Computed density and volume per atom of crystals of space group P3m1

The following table covers 19 crystals of space group P3m1. It shows their calculated density and volume per atom, obtained with SevenNet-0+D3(BJ) in SevenNet 0.13.0. One column needs no calculation at all. The mean atomic mass comes straight from the chemical formula.

| crystal | density (g/cm³) | volume per atom (Å³) | mean atomic mass (u) |
|---|---|---|---|
| Bi5SbTe6 | 8.0 | 33.22 | 161 |
| LuZnAgP2 | 7.4 | 18.33 | 82 |
| HfSeS | 7.1 | 22.48 | 97 |
| ZnCdO2 | 6.1 | 14.28 | 52 |
| SnSeS | 5.5 | 23.24 | 77 |
| GaInAsP | 5.0 | 24.14 | 73 |
| AlGa5As6 | 5.0 | 22.91 | 69 |
| GaAlSb2 | 4.9 | 29.05 | 85 |
| Ga3AlAs4 | 4.9 | 22.90 | 67 |
| CaInAs | 4.8 | 26.42 | 77 |
| Ga4TeSeS2 | 4.7 | 24.23 | 69 |
| MgZn2O3 | 4.7 | 12.07 | 34 |
| Ga8Se5S3 | 4.6 | 23.62 | 66 |
| ScGaN2 | 4.6 | 12.95 | 36 |
| CdH2O2 | 4.5 | 10.77 | 29 |
| Al2SbAs | 4.0 | 25.72 | 63 |
| Al2SbP | 3.6 | 23.99 | 52 |
| GaH2N | 3.4 | 10.34 | 21 |
| ScAl3N4 | 3.3 | 11.30 | 23 |

The volume per atom and the mean atomic mass tend to move together. A crystal with a larger volume per atom usually has a higher mean atomic mass as well. Not every pair fits. Compare Al2SbAs (volume per atom 25.72 Å³, mean atomic mass 63 u) with LuZnAgP2 (volume per atom 18.33 Å³, mean atomic mass 82 u). The volume per atom is larger for Al2SbAs, and yet the mean atomic mass is lower. The volume per atom is largest for Bi5SbTe6 (33.22 Å³) and smallest for GaH2N (10.34 Å³). Of the crystals in the table, 3 contain nitrogen. These have a mean volume per atom of 11.53 Å³. The other crystals have a mean of 22.34 Å³.